### Table: electron affinity, minimum direct gap and mean nearest-neighbour distance of films with (100) faces that contain oxygen

For 10 films with (100) faces that contain oxygen, the electron affinity, minimum direct gap and mean nearest-neighbour distance were calculated with PBEsol using VASP 6.6.1. The results are tabulated below.

\begin{tabular}{lrrrrr}
\hline
crystal & crystal structure & film & electron affinity (eV) & minimum direct gap (eV) & mean nearest-neighbour distance (Å) \\
\hline
CaLi2SiO4(100) & I-42m & 10.1 Å & 2.96 & 3.919 & 1.794 \\
Sr2ZrHfO6(100) & I4/m & 8.6 Å & 2.22 & 3.726 & 2.107 \\
TiGeO4(100) & Pmn2\_1 & 5.8 Å & 5.04 & 2.932 & 1.806 \\
HfTiO4(100) & Pmma & 5.8 Å & 4.25 & 2.568 & 1.905 \\
Sr2HfSnO6(100) & I4/m & 8.5 Å & 3.53 & 2.517 & 2.103 \\
Ga2O3(100) & – & 12 Å, Ga at the surface & 4.88 & 2.208 & 1.867 \\
ScInO3(100) & C2/m & 17.2 Å & 4.12 & 2.193 & 2.049 \\
ZrSeO(100) & P4/nmm & 7.3 Å & 3.94 & 1.132 & 2.326 \\
Bi2Se2O(100) & P4/nmm & 4.0 Å & 4.47 & 1.031 & 2.450 \\
CdO(100) & P4\_2/mnm & 12.2 Å & 5.44 & 0.234 & 2.131 \\
\hline
\end{tabular}

The table showed a tendency for the minimum direct gap to be smaller in crystals whose mean nearest-neighbour distance was larger. Against this tendency, the minimum direct gap of Sr2ZrHfO6(100) (3.726 eV) was larger than that of Ga2O3(100) (2.208 eV), even though Sr2ZrHfO6(100) had the larger mean nearest-neighbour distance (2.107 Å against 1.867 Å). The minimum direct gap ranged from 0.234 eV for CdO(100) up to 3.919 eV for CaLi2SiO4(100). The minimum direct gap of Sr2ZrHfO6(100) (3.726 eV) differed clearly from that of CdO(100) (0.234 eV), even though their mean nearest-neighbour distance was nearly equal (2.107 Å and 2.131 Å).